For 14 crystals that contain silicon, the Fermi velocity and density of states near the Fermi level were calculated with LDA using FLEUR MaX-R8.1, and the results are collected in the following table. All calculations start from structures relaxed earlier with PBE. The mean atomic mass follows from the chemical formula alone and is not a result of the calculations.

```
crystal	structure	mean Fermi velocity (×10⁵ m/s)	DOS within 0.2 eV of the Fermi level (states/eV per atom)	mean atomic mass (u)
Si2Sn	I4/mmm	11.79	0.5	58
SiGe2	fluorite	10.94	0.5	58
CoSi2	fluorite	7.41	0.4	38
NiSi2	fluorite	7.03	0.3	38
NiPdSi	half-Heusler	6.67	0.6	64
Ni2SiGe	Pmm2	5.74	0.3	55
BaSi2	CdI2 type	5.64	0.4	64
ZrSi	Cmmm	4.27	0.5	60
TiTaSi2	R-3m	3.93	0.6	71
HfPdWSi	Pmmm	3.30	0.6	124
NbSiC2	P3m1	2.98	0.6	36
Mn2FeSi	Heusler	2.07	0.9	48
VCoSi2	P4/mmm	1.96	0.9	42
Mn2CoSi	F-43m	1.33	0.8	49
```

A tendency can be seen for the density of states near the Fermi level to be lower in crystals whose Fermi velocity is higher. For Si2Sn and Ni2SiGe the tendency does not hold. With 11.79 ×10⁵ m/s, the Fermi velocity of Si2Sn is higher than the 5.74 ×10⁵ m/s of Ni2SiGe, yet its density of states near the Fermi level, 0.5 states/eV per atom, is higher than 0.3 states/eV per atom. At one end of the range lies Si2Sn, with a Fermi velocity of 11.79 ×10⁵ m/s. At the other lies Mn2CoSi, with 1.33 ×10⁵ m/s.